### Crystals of space group R3m: formation energy and mean nearest-neighbour distance

Calculations with the unnamed plane-wave code at the r2SCAN level have now been completed for 10 crystals of space group R3m, and the table gives their formation energy and mean nearest-neighbour distance. Unlike the other columns, the mean atomic mass comes from the formula and not from the calculations.

| crystal | formation energy (eV/atom) | mean atomic mass (u) | mean nearest-neighbour distance (Å) |
|---|---|---|---|
| Al4Ga3P7 | -0.6505 | 38 | 2.37 |
| HfTiCN | -1.5212 | 63 | 2.20 |
| ZrTiPb2O6 | -2.6195 | 65 | 2.05 |
| CuAg3SO | -0.1997 | 73 | 2.00 |
| Ga5Sb3P2 | -0.2644 | 78 | 2.48 |
| AlIn4Sb3N2 | 0.1591 | 88 | 2.40 |
| SiGe2Pb | 0.2238 | 95 | 2.48 |
| Cd2TeSe | -0.6455 | 108 | 2.70 |
| SnPbTeS | -0.4456 | 121 | 2.98 |
| ZnAu2Sn2Pb | -0.0950 | 151 | 2.78 |

For mean nearest-neighbour distance, the range runs from 2.00 Å for CuAg3SO up to 2.98 Å for SnPbTeS. With some exceptions, the crystals whose mean atomic mass is higher also show a larger mean nearest-neighbour distance. The trend does not hold for CuAg3SO and Al4Ga3P7. Although CuAg3SO has the higher mean atomic mass (73 u against 38 u), its mean nearest-neighbour distance is smaller: 2.00 Å against 2.37 Å.